### Point defects in crystals that contain titanium: distance to the site's neighbours and change in volume per atom

The following table presents calculated values of the distance to the site's neighbours and change in volume per atom for 15 point defects in crystals that contain titanium. The calculations were performed in MACE 0.3.16 with MACE-MPA-0.

| crystal | crystal structure | defect | mean distance to neighbours (Å) | change in volume (%) |
|---|---|---|---|---|
| Ti2CN | R-3m | 6.25% Pb | 2.26 | 2.502 |
| Ti2NbMoN4 | P-3m1 | W-doped, cell of 32 atoms | 2.18 | -0.001 |
| TiAu2 | I4/mmm | 20% Ta | 2.86 | 0.201 |
| TiAlRu2 | P4/mmm | 6.25% Ag | 2.73 | 0.922 |
| ZrHf2TiSi8 | Pm | As-doped, cell of 24 atoms | 2.71 | 0.799 |
| Ti2Sn | P6_3/mmc | 25% Sb | 2.92 | -0.492 |
| Zr2TiN3 | Immm | 6.67% O | 2.36 | 0.442 |
| Hf2Ti3C2N3 | Cm | 16.7% Si | 2.40 | 3.380 |
| YTiSi | P4/nmm | 12.5% V | 2.71 | -0.870 |
| Ti2TaVSi4 | Pmm2 | Zr-doped, cell of 32 atoms | 2.88 | 2.258 |
| TiTa3Mo4 | Cmm2 | 25% Hf | 3.10 | 4.778 |
| Ti2WMoSi4 | Pmm2 | Pb-doped, cell of 32 atoms | 2.92 | 2.884 |
| ZrTiCN | R3m | 25% B | 2.29 | 2.340 |
| TiSiC2 | P6_3mc | As-doped, cell of 32 atoms | 2.31 | 4.049 |
| Sc2Ti2O7 | C2/m | 16.7% Mg | 2.17 | -0.503 |

The largest change in volume per atom in the table belongs to TiTa3Mo4 with 25% Hf, at 4.778 %, while the smallest is that of YTiSi with 12.5% V, at -0.870 %. Within this table, the distance to the site's neighbours and the change in volume per atom show no clear relation to each other.